**Films with (100) faces: minimum direct gap, surface energy and mean nearest-neighbour distance**

This page collects 18 films with (100) faces together with their minimum direct gap, surface energy and mean nearest-neighbour distance, which we calculated with r2SCAN using VASP 6.6.1.

| crystal | crystal structure | film | minimum direct gap (eV) | surface energy (J/m²) | mean nearest-neighbour distance (Å) |
|---|---|---|---|---|---|
| InI(100) | Cmcm | 7.1 Å | 2.16 | 0.18 | 3.11 |
| MgHg2Te3(100) | I-4m2 | 4.6 Å | 1.75 | 0.19 | 2.75 |
| ZnCdHgTe3(100) | Imm2 | 9.0 Å | 1.43 | 0.23 | 2.71 |
| GaIn3Te2Se2(100) | C2 | 8.2 Å | 1.21 | 0.10 | 2.63 |
| RbKS3(100) | Cmc2_1 | 14.7 Å | 1.68 | 0.30 | 2.53 |
| Cd2SeS(100) | Pmn2_1 | 4.2 Å | 2.39 | 0.34 | 2.50 |
| Sc3InN4(100) | I4/mmm | 6.8 Å | 1.65 | 1.23 | 2.22 |
| PbO2(100) | rutile | 12.5 Å | 0.47 | 0.95 | 2.15 |
| SrCaTi2O6(100) | I-42m | 10.8 Å | 2.98 | 1.13 | 1.98 |
| HfO2(100) | I4_1/amd | 6.0 Å | 4.75 | 1.26 | 1.98 |
| ZrTiO4(100) | Pmma | 7.8 Å | 3.33 | 0.87 | 1.93 |
| ZrHfTi2O8(100) | Imm2 | 10.1 Å | 2.11 | 1.08 | 1.92 |
| HfTiO4(100) | Pmma | 3.9 Å | 3.40 | 0.88 | 1.90 |
| HfGeO4(100) | Cmmm | 9.7 Å | 1.25 | 1.23 | 1.90 |
| GeSnO4(100) | P-42_1m | 9.2 Å | 2.28 | 1.27 | 1.89 |
| Ga2O3(100) | C2/m | 6.0 Å | 2.88 | 0.64 | 1.87 |
| TiGeO4(100) | I-4m2 | 3.7 Å | 4.40 | 0.77 | 1.82 |
| SiO2(100) | P4_12_12 | 10.1 Å | 3.04 | 2.22 | 1.58 |

The surface energy ranges from 0.10 J/m² for GaIn3Te2Se2(100) up to 2.22 J/m² for SiO2(100). Sorting the table by mean nearest-neighbour distance shows the surface energy mostly falling, so crystals with a larger mean nearest-neighbour distance usually have a lower surface energy. One exception to this is Sc3InN4(100), which has a larger mean nearest-neighbour distance than Ga2O3(100) (2.22 Å against 1.87 Å), yet its surface energy of 1.23 J/m² is higher than the 0.64 J/m² of Ga2O3(100). HfO2(100) and TiGeO4(100) also go against the tendency. The mean nearest-neighbour distance of HfO2(100) is larger at 1.98 Å, compared with 1.82 Å for TiGeO4(100), but its surface energy is higher, 1.26 J/m² against 0.77 J/m².